### Calculated change in volume per atom and distance to the site's neighbours of point defects in crystals that contain carbon

Every value in the table below is a calculated one: SevenNet was used with SevenNet-0 to obtain the change in volume per atom and distance to the site's neighbours of 7 point defects in crystals that contain carbon.

```
crystal      crystal structure                      defect  change in volume (%)  mean distance to neighbours (Å)
TiNb2CN2                 P-3m1  Pb-doped, cell of 24 atoms                 4.535                           2.4085
Si5C                     P-6m2  Sb-doped, cell of 36 atoms                 1.930                           2.5692
SiGe4C                    P3m1  Al-doped, cell of 24 atoms                 0.447                           2.4549
Zr3CN2                  I4/mmm                       10% O                 0.098                           2.3967
HfC                  rock salt                     6.25% F                -0.015                           2.4448
Ti3Nb2C2N3                 R3m                     16.7% W                -0.763                           2.1991
Ti3Al2Mo3C4               P3m1  Fe-doped, cell of 48 atoms                -1.006                           1.9948
```

At one end of the range is Sb-doped Si5C, whose distance to the site's neighbours is largest in the table at 2.5692 Å, and at the other end is Fe-doped Ti3Al2Mo3C4, whose distance to the site's neighbours is smallest, at 1.9948 Å. A larger change in volume per atom and a larger distance to the site's neighbours tend to go together in these crystals, even if not every crystal fits the pattern. Pb-doped TiNb2CN2 and Al-doped SiGe4C are an example that does not fit. Although the change in volume per atom of Pb-doped TiNb2CN2 is larger (4.535 %, versus 0.447 % for Al-doped SiGe4C), its distance to the site's neighbours is smaller (2.4085 Å, versus 2.4549 Å). The mean distance to the site's neighbours is 2.2008 Å for the 3 crystals that contain titanium and 2.4664 Å for all other crystals in the table.